### Band gaps for a set of crystals that contain tellurium

Given below are band gaps of 13 crystals that contain tellurium, as calculated with PBEsol using GPAW 26.7.0. A separate PBE relaxation preceded these calculations. The mean atomic mass is given by the chemical formula alone and was not calculated.

```
crystal,structure,band gap (eV),mean atomic mass (u)
Na2Te,Pnma,1.6,57.86
MgZnTe2,P-4m2,1.4,86.22
AlAgTe2,I-42d,0.9,97.51
In2TeS,Fdd2,0.9,97.32
Mg5Te3Se2,C2/m,0.8,66.23
ZnCd2TeSeS,Pmn2_1,0.4,88.14
GaTlTeS,Pm,0.3,108.44
Ge2Sn2Te3Se,Cm,0.2,105.56
Sr2NiTeO6,I4/m,0.2,45.75
Mn2ZnCdTe4,Pm,0.2,99.76
GaAuTe2,P4/nmm,0.0,130.47
BiSbTe2Se,Imm2,0.0,132.98
ZnPb2Te3,I4/mmm,0.0,143.76
```

Where the mean atomic mass is higher, the band gap is usually smaller. Compare AlAgTe2 (mean atomic mass 97.51 u, band gap 0.9 eV) with Sr2NiTeO6 (mean atomic mass 45.75 u, band gap 0.2 eV). AlAgTe2 has the higher mean atomic mass, yet the larger band gap.

With PBEsol, calculated band gaps usually fall below measured values.